## Computed maximum zone-centre phonon frequency without LO shift, Young's modulus, density and formation energy across crystals that contain indium

Calculations with PBEsol in Quantum ESPRESSO give the maximum zone-centre phonon frequency without LO shift, Young's modulus, density and formation energy of 16 crystals that contain indium, collected in the table below.

```
crystal	structure	max. phonon at Γ, no LO shift (cm⁻¹)	Young's modulus (GPa)	density (g/cm³)	formation energy (eV/atom)
InCd3	Cu3Au type	121.98	18	8.6	0.03
InSe	rock salt	99.45	42	6.6	-0.44
NaInF2	R-3m	428.31	53	4.8	-2.12
In6Sb5P	Pmm2	293.48	56	5.6	-0.08
In3BSb4	P-43m	447.67	63	5.9	0.17
AlIn2As3	P-3m1	227.93	67	6.3	-0.11
MgInAg2	Heusler	208.37	69	8.1	-0.19
InP	zinc blende	296.21	83	4.8	-0.21
YAl2InN4	I-4	673.66	154	4.9	-1.08
ScAl2InN4	P-42m	663.44	182	4.5	-1.11
GaInN2	P3m1	647.01	185	6.6	-0.25
ScGa2InO6	P-3m1	667.61	211	5.8	-2.30
ScAl2InO6	P-3m1	776.17	251	4.9	-2.86
ScIn2N3	Immm	519.74	266	7.3	-0.57
Sc2Ga3InN6	P-3m1	657.33	277	6.6	-0.74
YSc2InN4	Cm	600.65	289	5.9	-1.43
```

YSc2InN4 tops the list for Young's modulus with 289 GPa, while InCd3 comes last with 18 GPa. By and large, the higher the maximum zone-centre phonon frequency without LO shift, the higher the Young's modulus. Not every pair fits. With a maximum zone-centre phonon frequency without LO shift of 673.66 cm⁻¹, YAl2InN4 is ahead of ScIn2N3 at 519.74 cm⁻¹, but its Young's modulus of 154 GPa is lower than the 266 GPa of ScIn2N3. Whether all of these crystals can be made is a question such calculations do not answer, and a few exist only on paper.